Poisson's ratio, Debye temperature and density, calculated with PET-MAD-S 1.6+D3(BJ) in UPET, for 7 crystals of two elements. Values are below. Mean atomic mass is not a calculated result. It follows from the formula.

| crystal | Poisson's ratio | elastic Debye temperature (K) | density (g/cm³) | mean atomic mass (u) |
|---|---|---|---|---|
| AlAs (wurtzite) | 0.264 | 382.4 | 3.74 | 51.0 |
| ZnS (P6_222) | 0.294 | 391.8 | 4.64 | 48.7 |
| BeTe (wurtzite) | 0.232 | 316.7 | 5.09 | 68.3 |
| GaSb (zinc blende) | 0.263 | 246.7 | 5.60 | 95.7 |
| HgS (zinc blende) | 0.413 | 135.0 | 7.51 | 116.3 |
| HgTe (P3_221) | 0.253 | 128.1 | 8.61 | 164.1 |
| TaAs (I4_1md) | 0.241 | 362.7 | 12.48 | 127.9 |

For Debye temperature, ZnS is at the top with 391.8 K and HgTe at the bottom with 128.1 K. Crystals with a higher Debye temperature mostly have a lower mean atomic mass. Not without exceptions. Compare TaAs and GaSb. TaAs has the higher Debye temperature, 362.7 K against 246.7 K. But its mean atomic mass is higher, 127.9 u against 95.7 u.